# Crystals of four elements: longitudinal speed of sound, density and shear modulus

The longitudinal speed of sound, density and shear modulus tabulated here were calculated for 15 crystals of four elements. The calculations used PET-OMat-S and were run in UPET 0.3.1.

| crystal | structure | longitudinal speed of sound (km/s) | density (g/cm³) | shear modulus (GPa) |
|---|---|---|---|---|
| Al3In2BN6 | P1 | 8.072 | 5.042 | 109.5 |
| Hf2TiSiO8 | I-4m2 | 6.821 | 6.658 | 76.7 |
| CoNi2Cu2Rh | Pmm2 | 5.391 | 9.547 | 71.9 |
| Al6Ni2PtRh3 | P4mm | 5.743 | 8.179 | 69.9 |
| MnFePdPt | Pmmm | 4.400 | 11.902 | 65.4 |
| Ga2FeNi5N2 | I4/mmm | 5.899 | 7.947 | 62.7 |
| Al6CuPt3Ir2 | Cmmm | 4.729 | 11.670 | 59.6 |
| TiAlCoCu | P4mm | 5.863 | 6.236 | 57.9 |
| Si7GeSnC3 | Cm | 6.970 | 3.782 | 57.6 |
| AlB2Sb2P | I-4m2 | 5.453 | 4.681 | 40.3 |
| LaAlInAu3 | P2/m | 3.400 | 11.203 | 30.4 |
| Be3Hg2Se3S2 | R3m | 4.105 | 5.815 | 29.4 |
| Ga4BiSbAs2 | Pmm2 | 3.863 | 5.694 | 29.1 |
| Al5InSb4As2 | Cm | 4.584 | 4.261 | 29.0 |
| CsLiAu2S2 | C2/m | 1.779 | 5.073 | 4.8 |

The highest longitudinal speed of sound in the table belongs to Al3In2BN6 (8.072 km/s). The lowest longitudinal speed of sound belongs to CsLiAu2S2 (1.779 km/s). The longitudinal speed of sound and the shear modulus broadly rise together: entries whose longitudinal speed of sound is higher mostly have a shear modulus that is higher too.

An exception is Si7GeSnC3 compared with CoNi2Cu2Rh: although the longitudinal speed of sound of Si7GeSnC3 is higher (6.970 km/s against 5.391 km/s), its shear modulus is lower (57.6 GPa against 71.9 GPa). AlB2Sb2P and MnFePdPt also run against the tendency, in that the higher longitudinal speed of sound belongs to AlB2Sb2P (5.453 km/s, against 4.400 km/s for MnFePdPt), while the shear modulus of AlB2Sb2P, 40.3 GPa, is lower than the 65.4 GPa found for MnFePdPt.